The density and mean nearest-neighbour distance given here for 12 crystals that contain tellurium are calculated values (rev-vdW-DF2, VASP). The column of mean atomic masses follows from the formulas and requires no calculation of the crystals.

| crystal | structure | density (g/cm³) | mean atomic mass (u) | mean nearest-neighbour distance (Å) |
|---|---|---|---|---|
| HgPbSb2Te5 | P3m1 | 7.444 | 143.3 | 3.0890 |
| SnPb3TeSe3 | P4mm | 7.586 | 138.1 | 3.0029 |
| MoSnTe4 | P-3m1 | 7.100 | 120.8 | 2.8731 |
| Bi3SbTeSe3S2 | Cm | 6.867 | 117.7 | 2.8576 |
| Cd2TeSe | P4/nmm | 6.953 | 107.8 | 2.8422 |
| WSnTe3Se | P3m1 | 7.764 | 127.4 | 2.8221 |
| Ga2Ge2Te5 | R3m | 6.226 | 102.5 | 2.8109 |
| Mo2GeSnTe6 | R3 | 6.580 | 114.9 | 2.7649 |
| ZrTe2S | P2_1/m | 6.122 | 94.6 | 2.7272 |
| Mg2Sc2Te2S3 | P-3m1 | 3.502 | 54.4 | 2.5561 |
| W2TeSe2S | Cm | 8.909 | 114.2 | 2.5142 |
| BeTe | R-3m | 4.863 | 68.3 | 2.4610 |

Among the listed crystals, the density is highest for W2TeSe2S (8.909 g/cm³) and lowest for Mg2Sc2Te2S3 (3.502 g/cm³). With some exceptions, the crystals with a higher mean atomic mass are also those with a higher density. Compared with W2TeSe2S, HgPbSb2Te5 has a higher mean atomic mass (143.3 u against 114.2 u) and nevertheless a lower density (7.444 g/cm³ against 8.909 g/cm³). The volume per atom is 31.95 Å³ for HgPbSb2Te5 and 21.29 Å³ for W2TeSe2S. This difference outweighs the higher mean atomic mass of HgPbSb2Te5, which is therefore the less dense of the two.